Table of degree of spin polarisation near the Fermi level and density of states near the Fermi level for crystals of space group I4/mmm that contain oxygen

The values in this table are calculated degree of spin polarisation near the Fermi level and density of states near the Fermi level for 14 crystals of space group I4/mmm that contain oxygen, obtained with PBEsol as implemented in VASP.

```
crystal        degree of spin polarisation (%)  DOS within 0.2 eV of the Fermi level (states/eV per atom)
Ba2CoAg2Se2O2                             77.7                                                      0.438
Ba2Fe2Se2Cl2O                             65.6                                                      0.429
Sc2NiO4                                   46.8                                                      0.209
La2Co2Se2O3                               25.0                                                      0.593
Mn3Cd2O5                                  64.9                                                      0.194
Ce2AsO2                                   94.7                                                      1.713
Ba2MnCu2Se2O2                             78.8                                                      0.313
Ce2CuO4                                   80.9                                                      1.330
Sr2Fe2Se2OF2                              30.7                                                      0.504
Nd2PdO4                                   96.4                                                      1.673
Mn3Hg2O5                                  23.8                                                      0.381
Ce2AuO4                                   89.8                                                      1.399
Mn3Zn2O5                                  19.6                                                      0.294
Cs2CuO2                                   98.8                                                      0.704
```

Across the table, the density of states near the Fermi level tends to be higher in crystals whose degree of spin polarisation near the Fermi level is higher. Ba2MnCu2Se2O2 and La2Co2Se2O3 go against this tendency. The degree of spin polarisation near the Fermi level of Ba2MnCu2Se2O2 is higher (78.8 % against 25.0 %), yet its density of states near the Fermi level is lower: 0.313 states/eV per atom against 0.593 states/eV per atom. Another case runs against the trend: Mn3Cd2O5 has a higher degree of spin polarisation near the Fermi level than Mn3Hg2O5 (64.9 % and 23.8 %), but the density of states near the Fermi level of Mn3Cd2O5 is lower, with 0.194 states/eV per atom against 0.381 states/eV per atom.